# Table: maximum zone-centre phonon frequency without LO shift, minimum optical phonon frequency and Debye temperature of crystals that contain carbon

For 9 crystals that contain carbon, we calculated the maximum zone-centre phonon frequency without LO shift, minimum optical phonon frequency and Debye temperature with MACE-MPA-0, using MACE 0.3.16. The results are collected in the following table. The mean atomic mass in the table is not a calculated result. It follows directly from the formula.

| crystal | structure | max. phonon at Γ, no LO shift (cm⁻¹) | min. optical phonon at Γ (cm⁻¹) | mean atomic mass (u) | elastic Debye temperature (K) |
|---|---|---|---|---|---|
| TiSi3C4 | P-4m2 | 726.99 | 156.7 | 22.52 | 772 |
| ScInC3N6 | R3c | 2295.16 | 70.7 | 25.44 | 426 |
| Si4SnC5 | I-4 | 775.74 | 203.1 | 29.11 | 824 |
| NbVCN | Pmm2 | 530.08 | 134.5 | 42.47 | 624 |
| Zr3C2N | P-3m1 | 591.11 | 127.9 | 51.95 | 733 |
| Ru4Si3C | R3 | 523.03 | 124.0 | 62.57 | 429 |
| Ta2NbCN2 | Amm2 | 567.50 | 111.2 | 82.47 | 414 |
| Hf3MoC4 | Pm-3m | 598.94 | 137.1 | 84.93 | 606 |
| Hf6AlSiC4 | P-6m2 | 589.35 | 45.6 | 97.84 | 449 |

On the whole, a higher minimum optical phonon frequency tends to come with a higher Debye temperature. Ta2NbCN2 and Hf6AlSiC4 go against this tendency. With a minimum optical phonon frequency of 111.2 cm⁻¹, Ta2NbCN2 is above Hf6AlSiC4 (45.6 cm⁻¹), while the Debye temperature of Ta2NbCN2, 414 K, is lower than that of Hf6AlSiC4, 449 K. The tendency also breaks down for Hf3MoC4 and Zr3C2N. Although Hf3MoC4 has a higher minimum optical phonon frequency than Zr3C2N, 137.1 cm⁻¹ versus 127.9 cm⁻¹, its Debye temperature of 606 K is lower than the 733 K of Zr3C2N.